# Crystals that contain carbon: calculated density, volume per atom and minimum direct gap

For 11 crystals that contain carbon, the density, volume per atom and minimum direct gap given below were obtained from r2SCAN calculations performed with GPAW. Only the mean atomic mass is taken directly from the formula rather than from the calculations.

| crystal | structure | mean atomic mass (u) | density (g/cm³) | volume per atom (Å³) | minimum direct gap (eV) |
|---|---|---|---|---|---|
| CaCN2 | R-3m | 20.03 | 2.29 | 14.5 | 4.85 |
| Ca2C | antifluorite | 30.72 | 2.48 | 20.6 | 0.42 |
| Si7C | I-42m | 26.08 | 2.51 | 17.2 | 0.60 |
| MgAl2C2 | P-3m1 | 20.46 | 2.97 | 11.4 | 3.44 |
| CaAl2C2 | P-3m1 | 23.61 | 3.01 | 13.0 | 2.25 |
| CO2 | P6_422 | 14.67 | 3.03 | 8.0 | 7.18 |
| SiC5 | P3m1 | 14.69 | 3.37 | 7.2 | 3.64 |
| BaC2 | I4/mmm | 53.78 | 3.84 | 23.3 | 2.61 |
| Si2GeC | I-42d | 35.20 | 3.90 | 15.0 | 0.76 |
| Sc3C2I | P-3m1 | 47.63 | 4.63 | 17.1 | 0.96 |
| Y3C2I | P-3m1 | 69.61 | 5.51 | 21.0 | 0.64 |

Among the crystals considered, BaC2 has the largest volume per atom (23.3 Å³) and SiC5 the smallest (7.2 Å³). The data suggest that the volume per atom is generally larger in crystals whose mean atomic mass is higher. Not all crystals follow this pattern. The mean atomic mass is higher for Si2GeC (35.20 u) than for Si7C (26.08 u), whereas the volume per atom of Si2GeC (15.0 Å³) is smaller than that of Si7C (17.2 Å³).